Density of states near the Fermi level and defect formation energy in a set of nitrogen vacancies

The table lists 10 nitrogen vacancies with their density of states near the Fermi level and defect formation energy, calculated with PBEsol in VASP.

```
crystal     crystal structure                                               defect  DOS within 0.4 eV of the Fermi level (states/eV per atom)  defect formation energy (eV)
Mo2AlN               P6_3/mmc                          N vacancy, cell of 31 atoms                                                        0.7                           0.6
YMo4N5                 P4/mmm            N vacancy (4-fold site), cell of 29 atoms                                                        0.6                           2.8
NbMo3CN3                 P3m1            N vacancy (site 1 of 3), cell of 31 atoms                                                        0.4                           2.4
Hf2NbN3                  Immm            N vacancy (site 2 of 2), cell of 29 atoms                                                        0.4                           3.2
ZrN                 rock salt                          N vacancy, cell of 53 atoms                                                        0.3                           3.8
ZrTa2Nb3N6                 Cm  N vacancy (next to 3 Nb and 3 Ta), cell of 35 atoms                                                        0.3                           3.0
Zr2Hf3N5                 Immm            N vacancy (site 3 of 3), cell of 29 atoms                                                        0.3                           3.4
ScTiN2                   R-3m                          N vacancy, cell of 27 atoms                                                        0.3                           3.5
TaN                     P-62m                          N vacancy, cell of 35 atoms                                                        0.2                           1.0
In6PN5                   P3m1            N vacancy (site 4 of 5), cell of 35 atoms                                                        0.1                           1.7
```

Of all entries, the N vacancy in Mo2AlN has the highest density of states near the Fermi level (0.7 states/eV per atom) and the N vacancy in In6PN5 has the lowest (0.1 states/eV per atom). The defect formation energy and the density of states near the Fermi level vary here without a clear connection. A mean density of states near the Fermi level of 0.6 states/eV per atom holds for the 3 crystals that contain molybdenum, against 0.3 states/eV per atom for the rest.